The following values are calculated, not measured: elastic constant C12 and mean nearest-neighbour distance for 10 crystals that contain tungsten, obtained with PET-OMat-S in UPET 0.3.1.

```
crystal     structure  C12 (GPa)  mean nearest-neighbour distance (Å)
GaCoW2        Heusler      294.4                                2.649
TaNbWC3          I4mm      256.1                                2.197
W3SiC4          P-43m      211.2                                1.944
HfWCN             R3m      201.7                                2.207
CoAgW4           R-3m      196.4                                2.459
WSiGe            I4mm      137.4                                2.650
TiNbCo8W2        P3m1      135.1                                2.459
Zr3Al2W3C4       P3m1      102.5                                2.297
Ti2Fe8WMo        P3m1       80.5                                2.456
TaWSe8           P422       56.5                                2.648
```

Comparing the mean nearest-neighbour distance with the elastic constant C12 across the table, no consistent relation emerges. With mean nearest-neighbour distances of 2.649 Å and 2.650 Å, GaCoW2 and WSiGe hardly differ in this respect, whereas their elastic constants C12 of 294.4 GPa and 137.4 GPa do. At the upper end of the elastic constant C12 values is GaCoW2 with 294.4 GPa. At the lower end is TaWSe8 with 56.5 GPa.